The table below lists 13 crystals with the half-Heusler structure that contain silicon with their shear modulus and lattice parameter a, all of them calculated with MACE-MPA-0 in MACE.

| crystal | shear modulus (GPa) | a (Å) |
|---|---|---|
| TaPtSi | 18 | 5.9577 |
| VPtSi | 42 | 5.7869 |
| HfRuSi | 47 | 6.0292 |
| VNiSi | 61 | 5.4806 |
| CoPtSi | 65 | 5.6151 |
| NbNiSi | 70 | 5.6549 |
| TiNiSi | 71 | 5.5753 |
| HfCoSi | 72 | 5.7585 |
| VCoSi | 73 | 5.4710 |
| RuMoSi | 76 | 5.8375 |
| PtRhSi | 77 | 5.6554 |
| TaNiSi | 82 | 5.6349 |
| NbRuSi | 86 | 5.9705 |

As far as this table goes, the lattice parameter a and the shear modulus have no clear connection. Take VNiSi 61 GPa, NbNiSi 70 GPa, TaNiSi 82 GPa: only one element changes, down its group, and the shear modulus climbs steadily along the way. The mean shear modulus is 50 GPa for the 4 crystals that contain platinum and 71 GPa for all the rest.